The data set covers 13 crystals of space group Cmcm that contain oxygen. For each of them the minimum direct gap, mean nearest-neighbour distance and density were calculated in VASP 6.6.1 with PBEsol, and the results are listed in the table.

```
crystal  minimum direct gap (eV)  mean nearest-neighbour distance (Å)  density (g/cm³)
Lu3NbO7                      2.8                               2.0593              8.9
TlCuO                        0.2                               2.1569              8.8
Cs2PbO3                      1.6                               2.3834              6.5
Y3TaO7                       3.5                               2.0860              6.5
WMoO6                        0.3                               1.8154              5.6
ZnGe2O5                      1.7                               1.8676              5.6
SrAgPO4                      2.7                               1.7922              5.0
MgAgPO4                      2.6                               1.7217              4.9
Al2SnO5                      3.3                               1.8860              4.8
CaAgPO4                      2.8                               1.7652              4.5
MgZr2O5                      4.4                               2.0240              4.4
LiClO4                       6.1                               1.5504              2.5
Li4SiO4                      5.3                               1.7765              2.5
```

In general, the density runs against the minimum direct gap: where the minimum direct gap is larger, the density is usually lower. An example that runs the other way is Lu3NbO7, whose minimum direct gap of 2.8 eV is larger than the 0.3 eV of WMoO6, while its density, 8.9 g/cm³, is higher than the 5.6 g/cm³ found for WMoO6.

The crystals Y3TaO7 and MgAgPO4 likewise depart from the tendency. Although Y3TaO7 has the larger minimum direct gap of the two, 3.5 eV against 2.6 eV for MgAgPO4, it shows the higher density, 6.5 g/cm³ against 4.9 g/cm³. The minimum direct gap follows no single direction through the series MgAgPO4 2.6 eV, CaAgPO4 2.8 eV, SrAgPO4 2.7 eV, in which only one element changes, going down its group. The minimum direct gap ranges from 0.2 eV for TlCuO up to 6.1 eV for LiClO4.